**Results for crystals that contain sulfur: volume per atom and band gap**

This table summarises the volume per atom and band gap of 12 crystals that contain sulfur. Each value comes from a PBEsol calculation run in Quantum ESPRESSO 7.5.

```
crystal     structure  volume per atom (Å³)  band gap (eV)
Co2SO           P-6m2                 9.984            0.0
Al2GaIn5S8         C2                22.715            0.0
ZnSnS2          P-4m2                25.023            0.0
Hg2TeS           P3m1                29.983            0.0
Rb4RuS4         P-43m                31.344            0.2
ZnCd3Se2S2       Pmm2                24.879            0.7
Cd5SeS4         I-4m2                25.480            0.8
Zn3HgS4         P-43m                20.579            1.2
Mg2SeS          P-4m2                24.270            2.7
Li4SeS         P4/mmm                16.272            2.8
BaPS3          P2_1/c                25.078            3.0
BaPb3S4O12         Pm                14.959            3.7
```

Within this set, knowing the volume per atom of a crystal says little about its band gap.

As is usual for PBEsol, the band gaps here are likely to be smaller than those measured.